### Results for crystals of space group I-4 that contain sulfur: shear modulus, Poisson's ratio, lattice parameter a and transverse speed of sound

The table lists shear modulus, Poisson's ratio, lattice parameter a and transverse speed of sound for 12 crystals of space group I-4 that contain sulfur, all calculated with PET-OMat-S in UPET.

| crystal | shear modulus (GPa) | Poisson's ratio | a (Å) | transverse speed of sound (km/s) |
|---|---|---|---|---|
| Na2BeSnS4 | 15.4 | 0.31 | 6.31 | 2.385 |
| AlTlAg2S4 | 16.2 | 0.36 | 5.87 | 1.802 |
| LiIn2AgS4 | 17.0 | 0.33 | 5.85 | 2.044 |
| In2HgS4 | 15.6 | 0.26 | 5.82 | 1.786 |
| TlFeAg2S4 | 14.4 | 0.37 | 5.80 | 1.647 |
| MgZnCd2S4 | 21.6 | 0.33 | 5.76 | 2.361 |
| Ga4Si2SeS | 36.4 | 0.24 | 5.67 | 3.015 |
| ZnInCdCuS4 | 25.1 | 0.32 | 5.65 | 2.363 |
| InTlCu2S4 | 23.5 | 0.32 | 5.64 | 2.099 |
| Li2InBS4 | 19.7 | 0.32 | 5.54 | 2.605 |
| Al2CuAgS4 | 26.1 | 0.34 | 5.52 | 2.673 |
| Al4SeC2S | 65.8 | 0.24 | 5.13 | 4.586 |

In most pairs of crystals, the one with the higher transverse speed of sound also had the higher shear modulus. Na2BeSnS4 and LiIn2AgS4 did not fit the tendency. Na2BeSnS4 had the higher transverse speed of sound, 2.385 km/s against 2.044 km/s, and still the lower shear modulus, 15.4 GPa against 17.0 GPa.

At the top of the range in transverse speed of sound stood Al4SeC2S with 4.586 km/s, and at the bottom TlFeAg2S4 with 1.647 km/s. Averaged over the 3 crystals that contain thallium, the transverse speed of sound was 1.849 km/s. For the rest it was 2.646 km/s.